### Results for crystals of the Cu3Au type: Fermi velocity and density of states near the Fermi level

Scope: 6 crystals of the Cu3Au type. Quantities: Fermi velocity and density of states near the Fermi level. Method: mBEEF, run in VASP. The mean atomic mass is not a calculated result. It follows from the chemical formula.

\begin{tabular}{lrrr}
\hline
crystal & mean Fermi velocity (×10⁵ m/s) & mean atomic mass (u) & DOS within 0.2 eV of the Fermi level (states/eV per atom) \\
\hline
InCu3 & 11.83 & 76.4 & 0.277 \\
InAu3 & 12.52 & 176.4 & 0.294 \\
TiAl3 & 5.40 & 32.2 & 0.543 \\
InPd3 & 3.72 & 108.5 & 0.782 \\
Mn3Ge & 1.57 & 59.4 & 0.859 \\
CrRh3 & 5.16 & 90.2 & 0.921 \\
\hline
\end{tabular}

Crystals with a higher density of states near the Fermi level mostly have a lower Fermi velocity. One exception is InAu3 against InCu3: InAu3 has the higher density of states near the Fermi level (0.294 states/eV per atom against 0.277 states/eV per atom), yet its Fermi velocity is higher (12.52 ×10⁵ m/s against 11.83 ×10⁵ m/s). CrRh3 has the highest density of states near the Fermi level in the table, 0.921 states/eV per atom, and InCu3 the lowest, 0.277 states/eV per atom. For the 3 crystals that contain indium, the mean density of states near the Fermi level is 0.451 states/eV per atom, compared with 0.774 states/eV per atom for the others.